Consider the 11 point defects in crystals that contain silicon in the table below, whose change in volume per atom and distance to the site's neighbours have been obtained from PBEsol calculations run in Quantum ESPRESSO.

```
crystal	crystal structure	defect	change in volume (%)	mean distance to neighbours (Å)
Zn2SiGeN4	Pc	6.25% S	4.821	2.2571
Ni3Si	P4/mmm	25% Sb, +2% biaxial strain in the (001) plane	3.536	2.5492
MoSi4C5	R3m	20% N	2.682	2.0994
HfTiSi2	Pmn2_1	25% Zr	2.436	2.6841
TiSiO4	Cmmm	12.5% F	2.212	2.0515
NiSi	Pnma	12.5% As	2.137	2.4639
TiNbSi4	Pmma	12.5% Ga	1.034	2.7547
TiSi3O8	P2/m	6.25% N	0.849	1.8177
PdRuSi4	R-3m	3.57% As	0.636	2.7163
Si5GeSn2	Cm	5% Al	0.604	2.5055
HfCoSi	half-Heusler	Zr-doped, cell of 24 atoms	0.169	2.4848
```

The distance to the site's neighbours does not follow the change in volume per atom in any obvious way here. Of all the crystals in the table, TiNbSi4 with 12.5% Ga has the largest distance to the site's neighbours, 2.7547 Å, and TiSi3O8 with 6.25% N the smallest, 1.8177 Å.